Here you'll find 7 crystals of space group R3m. For each, the effective hole mass and density were calculated with r2SCAN in VASP.

| crystal | hole mass (mₑ) | density (g/cm³) |
|---|---|---|
| Tl3BiSe3 | 0.44 | 7.9 |
| ScBiO3 | 2.53 | 6.8 |
| Sc2GaIn2N5 | 0.47 | 6.6 |
| Ge3PbTe4 | 0.29 | 6.3 |
| MgHg2PbTe4 | 0.20 | 6.3 |
| AlIn4As3P2 | 0.13 | 4.9 |
| YInS2 | 0.35 | 4.3 |

In most cases, the crystals with a larger effective hole mass also show a higher density. Compare YInS2 with MgHg2PbTe4. Although the effective hole mass of YInS2 is larger (0.35 mₑ against 0.20 mₑ), its density is lower, at 4.3 g/cm³ against 6.3 g/cm³. At 7.9 g/cm³, the density of Tl3BiSe3 is the highest density here. The lowest density is that of YInS2, at 4.3 g/cm³. The 3 crystals that contain indium have a mean density of 5.3 g/cm³, the others one of 6.8 g/cm³.

Whether every one of these crystals can be made is not something these calculations show. A few exist only on paper.